The table below lists the maximum shift of a host atom, maximum gap near the Fermi level and outward shift of the neighbours of 10 point defects in crystals that contain arsenic, calculated with LDA in GPAW.

| crystal | crystal structure | defect | max. shift of a host atom (Å) | max. gap near the Fermi level (eV) | mean outward shift of neighbours (Å) |
|---|---|---|---|---|---|
| Al2InAs3 | P3m1 | In vacancy, cell of 23 atoms | 0.428 | 0.75 | -0.38 |
| AlGaInAs3 | Pmm2 | In vacancy (site 1 of 2), cell of 23 atoms | 0.373 | 0.30 | -0.35 |
| InAs | zinc blende | As vacancy, cell of 31 atoms | 0.329 | 0.31 | -0.33 |
| GaAlAs2 | Cm | As vacancy (site 1 of 4), cell of 35 atoms | 0.465 | 0.28 | -0.28 |
| GaAs | zinc blende | As vacancy, cell of 31 atoms | 0.271 | 0.43 | -0.27 |
| GaIn2As3 | I-4m2 | As vacancy (next to 2 Ga and 2 In), cell of 29 atoms | 0.612 | 0.48 | -0.25 |
| Al2Ga4As3P3 | P3m1 | P-on-As antisite (site 3 of 3), cell of 36 atoms | 0.065 | 0.88 | -0.06 |
| As2Se3 | – | Se-on-As antisite (6-fold site), sheet, cell of 30 atoms | 0.076 | 0.46 | 0.01 |
| Ga6AsP5 | P3m1 | As-on-P antisite (site 2 of 5), cell of 36 atoms | 0.058 | 1.29 | 0.06 |
| AlBAs2 | R3m | As-on-Al antisite, cell of 28 atoms | 0.226 | 0.25 | 0.11 |

At 0.612 Å, the maximum shift of a host atom of the As vacancy in GaIn2As3 is the largest in the set. At the other end, the As-on-P antisite in Ga6AsP5 has a maximum shift of a host atom of 0.058 Å. Sorting the table by maximum shift of a host atom shows the outward shift of the neighbours generally decreasing, with some exceptions. The As vacancy in GaIn2As3 and the In vacancy in AlGaInAs3 go against this tendency. The As vacancy in GaIn2As3 has the larger maximum shift of a host atom (0.612 Å against 0.373 Å), yet its outward shift of the neighbours is larger (-0.25 Å against -0.35 Å).